### Density and volume per atom of crystals of space group I4/mmm

So we have 17 crystals of space group I4/mmm. For each, the table shows the density and volume per atom, calculated with rVV10. The code was the unnamed code.

```
crystal     density (g/cm³)  volume per atom (Å³)
Ta5Te2                12.54                  21.9
Hf3Te2                10.26                  25.6
CoPd5I2                8.43                  20.8
Au5HBr4                7.89                  27.5
PbSe                   7.81                  30.4
Au5HI4                 7.78                  31.9
ZnPb2F6                7.71                  14.2
Au5HCl4                7.69                  24.3
Sn                     6.82                  28.9
ZnPb2Br6               6.08                  29.1
ZnPb2Cl6               5.24                  24.4
Ti2Te2C                5.23                  23.0
Ti2Se2C                4.45                  19.8
BaMg2Ge2               4.31                  25.5
Sr2CuI2Cl4             3.63                  32.2
Ti2CO2                 3.61                  12.9
Ti2CS2                 3.18                  17.9
```

In this set of crystals, the volume per atom and the density don't show a clear connection. We only need one formula. Density is mass per atom over volume per atom. Use u for the mass and Å³ for the volume. Then times 1.6605 gives g/cm³. Compare Hf3Te2 and BaMg2Ge2. The volume per atom is almost the same, 25.6 Å³ and 25.5 Å³. The density isn't: 10.26 g/cm³ against 4.31 g/cm³. Here's a series where just one element moves down its group: ZnPb2F6 14.2 Å³, ZnPb2Cl6 24.4 Å³, ZnPb2Br6 29.1 Å³. Each step raises the volume per atom.